Density of states near the Fermi level, degree of spin polarisation near the Fermi level and maximum atomic spin moment in a set of crystals of space group P6/mmm

For this report, the density of states near the Fermi level, degree of spin polarisation near the Fermi level and maximum atomic spin moment of 11 crystals of space group P6/mmm were calculated with PBEsol using VASP 6.6.1, and the results are collected in the following table.

\begin{tabular}{lrrr}
\hline
crystal & DOS within 0.2 eV of the Fermi level (states/eV per atom) & degree of spin polarisation (\%) & max. spin moment of an atom (μB) \\
\hline
LaCo5 & 1.59 & 79 & 1.4 \\
SmNi2Si3 & 1.61 & 78 & 5.3 \\
NdPt5 & 1.86 & 63 & 3.0 \\
AlCo & 1.17 & 63 & 0.6 \\
PrRu3B2 & 1.16 & 49 & 1.6 \\
Mn3CdGe2 & 0.68 & 38 & 2.3 \\
Mn3Ge2Pb & 0.48 & 25 & 2.0 \\
YIn2Ru3 & 1.10 & 19 & 0.6 \\
LaTiPb4 & 0.86 & 15 & 1.3 \\
YRu3Pb2 & 1.09 & 11 & 0.2 \\
LiRu3Si2 & 1.06 & 5 & 0.3 \\
\hline
\end{tabular}

Crystals with a higher density of states near the Fermi level tend to have a higher degree of spin polarisation near the Fermi level as well, although this is a general tendency and not a strict rule. YRu3Pb2 does not follow this trend, however: its density of states near the Fermi level is higher than that of Mn3CdGe2 (1.09 states/eV per atom against 0.68 states/eV per atom), yet its degree of spin polarisation near the Fermi level, 11 %, is lower than the 38 % of Mn3CdGe2. At 1.86 states/eV per atom, the density of states near the Fermi level of NdPt5 is the highest in the table, whereas Mn3Ge2Pb has the lowest density of states near the Fermi level, with 0.48 states/eV per atom. The mean density of states near the Fermi level of the other crystals is 1.28 states/eV per atom, while the 3 that contain lead reach a mean of 0.81 states/eV per atom.